The table lists the calculated band gap, electron affinity, ionisation energy and surface energy of 14 films that contain chlorine, obtained with r2SCAN in the unnamed plane-wave code.

| crystal | crystal structure | film | band gap (eV) | electron affinity (eV) | ionisation energy (eV) | surface energy (J/m²) |
|---|---|---|---|---|---|---|
| ThCl4(110) | I4_1/amd | 17.9 Å | 4.08 | 4.5 | 8.5 | 0.3 |
| Cd2PCl(11-20) | R3m | 8.6 Å | 1.32 | 4.2 | 5.5 | 0.2 |
| Cs2SnCl6(111) | Fm-3m | 18.6 Å | 3.30 | 3.8 | 7.1 | 0.1 |
| LiCuBrCl(11-20) | P3m1 | 9.7 Å | 2.50 | 2.8 | 5.3 | 0.1 |
| Na3Ag2Cl5(010) | Immm | 11.0 Å | 2.78 | 2.8 | 5.6 | 0.2 |
| Na4MgTe2Cl2(100) | I4/mmm | 8.8 Å | 1.99 | 2.6 | 4.6 | 0.2 |
| CaClF(11-20) | P6_3/mmc | 3.9 Å | 6.16 | 2.2 | 8.4 | 0.4 |
| BaCl2(10-10) | P-62m | 20.7 Å | 5.18 | 2.0 | 7.2 | 0.3 |
| Li5NCl2(11-20) | R-3m | 3.6 Å | 1.46 | 1.6 | 3.1 | 0.4 |
| Li2HCl(11-20) | R-3m | 11.6 Å | 4.26 | 1.4 | 5.7 | 0.3 |
| Li2ClF(11-20) | P3m1 | 10.7 Å | 6.33 | 1.3 | 7.6 | 0.0 |
| NaLiCl2(11-20) | R-3m | 7.5 Å | 5.59 | 1.3 | 6.9 | 0.3 |
| SrCl2(110) | fluorite | 17.1 Å | 5.34 | 1.1 | 6.5 | 0.3 |
| Cs4TlCl5(110) | I4 | 22.7 Å | 4.59 | 0.6 | 5.2 | 0.2 |

In most cases the ionisation energy is higher where the band gap is larger. NaLiCl2(11-20) departs from this: its band gap is larger than that of ThCl4(110) (5.59 eV against 4.08 eV), yet its ionisation energy is lower (6.9 eV against 8.5 eV). Of the crystals listed, ThCl4(110) has the highest ionisation energy (8.5 eV) and Li5NCl2(11-20) the lowest ionisation energy (3.1 eV).